## Crystals that contain scandium: minimum direct gaps

Here are 14 crystals that contain scandium. The columns show minimum direct gaps. These are calculated values. The method is revPBE, and the program is FLEUR. The structures came from an earlier relaxation. That relaxation used PBE. One column is not computed: the mean atomic mass. It is taken from the formula.

\begin{tabular}{lrrr}
\hline
crystal & structure & minimum direct gap (eV) & mean atomic mass (u) \\
\hline
Sc2GeTe3Se & Imm2 & 0.44 & 89 \\
Sc5Al3N8 & Pm & 0.51 & 26 \\
Sc5Al3N8 & P2/m & 0.54 & 26 \\
Sc2InN3 & I4/mmm & 0.63 & 41 \\
Sc5AlN6 & C2/m & 0.76 & 28 \\
Sc5InN6 & C2/m & 1.00 & 35 \\
Sc3InN4 & C2/m & 1.47 & 38 \\
Sc2AlN3 & Immm & 1.67 & 26 \\
Sc2InN3 & Immm & 1.68 & 41 \\
Sc2GaN3 & Immm & 1.76 & 34 \\
ScAl2InN4 & P2/m & 1.96 & 34 \\
ScNbO4 & P-4m2 & 2.16 & 34 \\
Sc3InN4 & P-43m & 2.24 & 38 \\
ScAlO3 & I4/mcm & 2.83 & 24 \\
\hline
\end{tabular}

Compare the mean atomic mass with the minimum direct gap. No clear pattern appears. Among these crystals, ScAlO3 has the largest minimum direct gap. Sc2GeTe3Se has the smallest one. Here the minimum direct gap goes up and down: Sc2AlN3 1.67 eV, Sc2GaN3 1.76 eV, Sc2InN3 (Immm) 1.68 eV. The only change is one element, going down its group.